Calculated effective electron mass and minimum direct gap for single layers

The workflow computed effective electron mass and minimum direct gap for 10 single layers. It used PBEsol as the method and GPAW 26.7.0 as the program. The results are collected in the following table.

```
crystal      electron mass (mₑ)  minimum direct gap (eV)
LiNbCl6                   2.054                     2.20
AlHO2                     0.659                     4.33
Ta2BiSbS4O4               0.513                     2.11
ZnSnS2                    0.513                     1.81
In2SbBr                   0.441                     1.37
MgCl2                     0.393                     6.05
ScGeBiS4                  0.347                     1.29
In2SbCl                   0.270                     1.28
GaIn2Sb3S9                0.181                     1.22
As4Se5S                   0.105                     1.08
```

In this table, a larger minimum direct gap tends to go with a larger effective electron mass. The tendency has exceptions. MgCl2 and Ta2BiSbS4O4 are an example of an exception. Although the minimum direct gap of MgCl2 is larger, at 6.05 eV against 2.11 eV, its effective electron mass is smaller, at 0.393 mₑ against 0.513 mₑ.